# Results for crystals of space group P6_3mc: longitudinal speed of sound and Young's modulus

Below are the longitudinal speed of sound and Young's modulus of 10 crystals of space group P6_3mc, all calculated with PBEsol in the unnamed plane-wave code.

```
crystal    longitudinal speed of sound (km/s)  Young's modulus (GPa)
CaCuBi                                  3.650                   85.9
AlGaInSb3                               3.933                   62.2
LaCdGe                                  4.079                  100.1
CuSeCN                                  4.322                   41.0
ScAlAu                                  4.670                  144.1
AlGaInAs3                               4.707                   85.9
ZrTiRe4                                 4.990                  197.8
AlGaInP3                                5.868                  104.3
Mg2Pd3O8                                5.994                  140.5
AlGaInN3                                7.021                  214.1
```

Where the Young's modulus is higher, the longitudinal speed of sound tends to be higher too. CaCuBi and CuSeCN go the other way. The Young's modulus is 85.9 GPa for CaCuBi and 41.0 GPa for CuSeCN, so higher for CaCuBi, but the longitudinal speed of sound of CaCuBi is lower, 3.650 km/s against 4.322 km/s. AlGaInN3 has the highest Young's modulus in the table, at 214.1 GPa, and CuSeCN the lowest, at 41.0 GPa.